# Mean nearest-neighbour distance and surface energy, films with (100) faces that contain oxygen

The table lists mean nearest-neighbour distance and surface energy for 19 films with (100) faces that contain oxygen, calculated with SevenNet-l3i5 in SevenNet.

```
crystal	crystal structure	film	mean nearest-neighbour distance (Å)	surface energy (J/m²)
Ga2O3(100)	C2/m	6.0 Å	1.887	0.400
GeO2(100)	rutile	6.7 Å	1.867	0.783
Sr2ScVO6(100)	I4/m	5.5 Å	1.963	0.702
Sr2ZrHfO6(100)	I4/m	5.8 Å	2.105	0.943
IrO2(100)	rutile	9.1 Å	1.959	1.739
La2BiO2(100)	I4/mmm	6.1 Å	2.473	0.700
LiNO2(100)	Imm2	9.9 Å	1.463	0.035
CaTiO3(100)	Pnma	5.4 Å	1.942	0.831
ZrTiO4(100)	C2/m	15.6 Å	1.954	0.720
TaNbO5(100)	Pmn2_1	9.6 Å	1.887	0.745
ZrSiO4(100)	I4_1/amd	9.9 Å	1.729	0.833
YScO3(100)	C2/m	17.5 Å	2.131	0.889
HfO2(100)	P4_2/nmc	5.3 Å	2.068	1.693
CdO(100)	P4_2/mnm	12.2 Å	2.162	0.479
SiO2(100)	I4_1/amd	7.1 Å	1.708	0.972
La2AlGaO6(100)	I4/m	8.1 Å	1.992	0.997
RbO(100)	Immm	10.4 Å	2.155	0.368
HfSnO4(100)	Cmmm	13.4 Å	2.043	0.856
SrCu2O3(100)	Pmmn	3.9 Å	1.990	0.794
```

Between mean nearest-neighbour distance and surface energy the table shows no evident link.